Crystals that contain fluorine: mean nearest-neighbour distance and density

In the table, 7 crystals that contain fluorine are given with their mean nearest-neighbour distance and density, which were obtained from PET-MAD-S 1.6 calculations in UPET 0.3.1. The mean atomic mass is derived from the formula of each crystal rather than calculated.

```
crystal    structure  mean nearest-neighbour distance (Å)  mean atomic mass (u)  density (g/cm³)
SiF3           Fm-3m                               1.7524                    21              2.5
Cs2PtF6        Fm-3m                               2.2288                    64              5.2
NaF         P6_3/mmc                               2.2333                    21              2.4
BaMgBr2F2         Cm                               2.3245                    60              4.2
SrCaF4          Imma                               2.3951                    34              3.8
BaCdF4        P4/mmm                               2.4401                    54              5.6
Cs2AgBiF6      Fm-3m                               2.4853                    70              5.6
```

- Of all crystals in the table, SiF3 has the smallest mean nearest-neighbour distance (1.7524 Å) and Cs2AgBiF6 the largest (2.4853 Å).
- When the crystals are compared by density, those with the higher values are mostly found to have a larger mean nearest-neighbour distance too.
- An exception is found for Cs2PtF6 and SrCaF4: the density of Cs2PtF6 is higher (5.2 g/cm³ against 3.8 g/cm³), yet its mean nearest-neighbour distance is smaller (2.2288 Å against 2.3951 Å).